Calculated elastic constant C44, effective electron mass, elastic constant C11 and Poisson's ratio for crystals that contain aluminium

Below are elastic constant C44, effective electron mass, elastic constant C11 and Poisson's ratio of 12 crystals that contain aluminium. All values were calculated with PBE using VASP 6.6.1.

\begin{tabular}{lrrrrr}
\hline
crystal & structure & C44 (GPa) & electron mass (mₑ) & C11 (GPa) & Poisson's ratio \\
\hline
AlInAs2 & R3m & 27.7 & 0.03 & 104.0 & 0.27 \\
Al4AsP3 & R3m & 39.9 & 0.33 & 147.5 & 0.26 \\
SrHfAl2O6 & P4/mmm & 141.6 & 0.58 & 345.8 & 0.22 \\
AlAs & wurtzite & 31.7 & 0.19 & 123.5 & 0.26 \\
YAl2InN4 & P3m1 & 23.6 & 0.21 & 222.0 & 0.35 \\
ZnAl4CdO8 & F-43m & 109.9 & 0.32 & 244.8 & 0.31 \\
Al3GaO6 & R-3 & 79.6 & 0.36 & 406.6 & 0.25 \\
AlGaAg2O4 & P-3m1 & 18.2 & 0.36 & 246.9 & 0.34 \\
Al2InAs3 & P3m1 & 30.0 & 0.06 & 111.6 & 0.26 \\
GaAlN2 & R-3m & 132.9 & 0.32 & 513.9 & 0.21 \\
Al5As3P2 & R3m & 37.6 & 0.33 & 137.8 & 0.26 \\
ScAl2InN4 & R-3m & 122.0 & 0.48 & 414.6 & 0.23 \\
\hline
\end{tabular}

Crystals with a higher Poisson's ratio mostly have a lower elastic constant C44. ZnAl4CdO8 and AlAs go against this: ZnAl4CdO8 has the higher Poisson's ratio (0.31 against 0.26), yet its elastic constant C44 is higher, 109.9 GPa against 31.7 GPa. The Poisson's ratio is highest for YAl2InN4 at 0.35 and lowest for GaAlN2 at 0.21.